## Band gaps across crystals that contain barium

Below are calculated values of the band gaps for 6 crystals that contain barium. The method throughout was r2SCAN+rVV10, run in VASP 6.6.1. These runs used structures relaxed previously with PBE+D3(BJ). Unlike the other columns, the mean atomic mass is not a computed quantity but follows from the formula.

\begin{tabular}{lrrr}
\hline
crystal & structure & mean atomic mass (u) & band gap (eV) \\
\hline
Ba2HgSnH8 & P4mm & 50 & 0.0 \\
Ba2SnPbH8 & P4mm & 51 & 0.2 \\
BaCl2 & fluorite & 69 & 5.9 \\
BaCl2 & CdI2 type & 69 & 5.4 \\
BaCl2 & Pnma & 69 & 5.5 \\
BaCl2 & P-62m & 69 & 5.0 \\
\hline
\end{tabular}

By and large, the band gap rises with the mean atomic mass. Crystals whose mean atomic mass is higher tend to have a band gap that is larger. Band gap runs from 0.0 eV for Ba2HgSnH8 up to 5.9 eV for BaCl2 (fluorite).